We calculated the mean nearest-neighbour distances of 11 crystals that contain bismuth with PBEsol in VASP and give the results in the table. The mean atomic mass is read off the formula, so it does not depend on the calculations.

| crystal | structure | mean atomic mass (u) | mean nearest-neighbour distance (Å) |
|---|---|---|---|
| BiTe | rock salt | 168 | 3.198 |
| EuMg2Bi2 | P-3m1 | 124 | 2.998 |
| Y5Pt2Bi | I4/mcm | 130 | 2.975 |
| Hf6CoBi2 | P-62m | 172 | 2.799 |
| Pt8Bi2Te | P4/mmm | 191 | 2.778 |
| AlIn2Bi2P | I-4m2 | 118 | 2.673 |
| Al2In2BiSbAs2 | Pmm2 | 96 | 2.598 |
| In12BiSb2As3P6 | P1 | 93 | 2.596 |
| Pd3Bi2O2 | R-3m | 110 | 2.275 |
| BaCu2Bi2O8 | R-3 | 62 | 2.077 |
| NaHf2BiO6 | Amm2 | 68 | 2.076 |

The mean nearest-neighbour distance ranges from 2.076 Å for NaHf2BiO6 up to 3.198 Å for BiTe. As a tendency, the crystals with the larger mean nearest-neighbour distances are also those with the higher mean atomic masses, with some exceptions. EuMg2Bi2 and Pt8Bi2Te go the other way. Although the mean nearest-neighbour distance of EuMg2Bi2 is larger (2.998 Å versus 2.778 Å), its mean atomic mass of 124 u is lower than the 191 u found for Pt8Bi2Te.